**Computed distance to the site's neighbours and change in volume per atom for point defects in crystals that contain phosphorus**

Below are 9 point defects in crystals that contain phosphorus with their distance to the site's neighbours and change in volume per atom. We computed them with GFN1-xTB, using tblite.

| crystal | crystal structure | defect | mean distance to neighbours (Å) | change in volume (%) |
|---|---|---|---|---|
| InP | zinc blende | 3.7% Sn | 2.53 | -0.222 |
| AlInP2 | R3m | 14.3% Sn | 2.59 | -0.054 |
| Ga2In2AsP3 | R3m | Se-doped, cell of 32 atoms | 2.61 | 1.812 |
| AlGa4As4P | R3m | Sn-doped, cell of 30 atoms | 2.61 | 2.651 |
| Al4SbAsP2 | R3m | Te-doped, cell of 32 atoms | 2.62 | 0.802 |
| AlP | wurtzite | 4.17% Te | 2.65 | 2.200 |
| Al2AsP | R3m | Sn-doped, cell of 28 atoms | 2.68 | 1.519 |
| In3AsP2 | Pmm2 | Se-doped, cell of 24 atoms | 2.69 | 1.928 |
| In7As2P5 | R3m | 20% Sn | 2.82 | 3.588 |

A larger distance to the site's neighbours tends to go with a larger change in volume per atom. Not all crystals follow this. Sn-doped Al2AsP has a larger distance to the site's neighbours than Sn-doped AlGa4As4P, 2.68 Å against 2.61 Å. Its change in volume per atom, 1.519 %, is still smaller than the 2.651 % of Sn-doped AlGa4As4P. In change in volume per atom, InP with 3.7% Sn sits at the bottom with -0.222 %. In7As2P5 with 20% Sn sits at the top with 3.588 %.